## Computed surface energy and work function for films that contain tin

Using PBEsol in Quantum ESPRESSO, surface energy and work function were calculated for 16 films that contain tin, and the table gives the results.

```json
[
  {"crystal": "Sn3N4(10-10)", "crystal structure": "P6_3/m", "film": "7.6 Å", "surface energy (J/m²)": 1.322, "work function (eV)": 5.9},
  {"crystal": "Ni2AuSn(110)", "crystal structure": "Heusler", "film": "4.3 Å", "surface energy (J/m²)": 1.276, "work function (eV)": 4.8},
  {"crystal": "NiCu2Sn(010)", "crystal structure": "P2_1/m", "film": "6.4 Å", "surface energy (J/m²)": 1.262, "work function (eV)": 4.7},
  {"crystal": "Pt2SiSn(100)", "crystal structure": "Pmn2_1", "film": "5.4 Å", "surface energy (J/m²)": 1.393, "work function (eV)": 4.6},
  {"crystal": "MnCoSn2(110)", "crystal structure": "Heusler", "film": "4.4 Å", "surface energy (J/m²)": 0.518, "work function (eV)": 4.6},
  {"crystal": "SnC(001)", "crystal structure": "Pnnm", "film": "7.1 Å", "surface energy (J/m²)": 0.716, "work function (eV)": 4.5},
  {"crystal": "CuAuSn2(11-20)", "crystal structure": "P-3m1", "film": "6.3 Å", "surface energy (J/m²)": 0.919, "work function (eV)": 4.5},
  {"crystal": "Sn4As3(10-11)", "crystal structure": "R-3m", "film": "3.5 Å", "surface energy (J/m²)": 0.655, "work function (eV)": 4.4},
  {"crystal": "Hf2NiPtSn2(11-20)", "crystal structure": "R3m", "film": "8.7 Å", "surface energy (J/m²)": 2.029, "work function (eV)": 4.3},
  {"crystal": "CoCuSn2(10-10)", "crystal structure": "P-3m1", "film": "10.3 Å", "surface energy (J/m²)": 1.249, "work function (eV)": 4.3},
  {"crystal": "Sn4PbTe4Se(100)", "crystal structure": "I4/mmm", "film": "6.6 Å", "surface energy (J/m²)": 0.496, "work function (eV)": 4.3},
  {"crystal": "MoSn2(0001)", "crystal structure": "P6_222", "film": "7.4 Å", "surface energy (J/m²)": 1.293, "work function (eV)": 4.3},
  {"crystal": "ZrPdSn(110)", "crystal structure": "half-Heusler", "film": "6.7 Å", "surface energy (J/m²)": 1.905, "work function (eV)": 4.2},
  {"crystal": "Ti3Sn2Sb2(110)", "crystal structure": "C2/m", "film": "8.0 Å", "surface energy (J/m²)": 0.956, "work function (eV)": 4.1},
  {"crystal": "PdSnS(010)", "crystal structure": "Pca2_1", "film": "6.1 Å", "surface energy (J/m²)": 1.038, "work function (eV)": 3.9},
  {"crystal": "HfSn(11-20)", "crystal structure": "R-3m", "film": "9.6 Å", "surface energy (J/m²)": 1.281, "work function (eV)": 3.6}
]
```

- Here, knowing the work function of a crystal says little about its surface energy.
- Taking the 3 crystals that contain nickel as one group, their mean surface energy is 1.522 J/m², against 1.057 J/m² for the rest.
- Looking at the surface energy alone, the range runs from 0.496 J/m² for Sn4PbTe4Se(100) to 2.029 J/m² for Hf2NiPtSn2(11-20).